# Table of maximum shift of a host atom and density of states near the Fermi level: point defects in crystals that contain vanadium

Logged here are 7 point defects in crystals that contain vanadium with their maximum shift of a host atom and density of states near the Fermi level, computed at the PBEsol level using GPAW 26.7.0.

| crystal | crystal structure | defect | max. shift of a host atom (Å) | DOS within 0.4 eV of the Fermi level (states/eV per atom) |
|---|---|---|---|---|
| TaVC | P3m1 | V-on-Ta antisite, cell of 27 atoms | 0.026 | 0.539 |
| VSiC2 | P6_3mc | C vacancy (next to 3 Si and 1 V), cell of 31 atoms | 0.300 | 0.553 |
| ZrVAl6 | P4/mmm | Zr vacancy, cell of 31 atoms | 0.102 | 0.564 |
| VGe3 | Pm-3n | V vacancy, cell of 31 atoms | 0.013 | 0.662 |
| V3Co | Pm-3n | V-on-Co antisite, cell of 32 atoms | 0.018 | 0.984 |
| V | bcc | V interstitial, cell of 33 atoms | 0.519 | 1.318 |
| ZrV2 | cubic Laves | V vacancy, cell of 23 atoms | 0.185 | 1.585 |

Maximum shift of a host atom runs from 0.013 Å for the V vacancy in VGe3 up to 0.519 Å for the V interstitial in V. Density of states near the Fermi level and maximum shift of a host atom do not appear to be connected in any clear way across these crystals.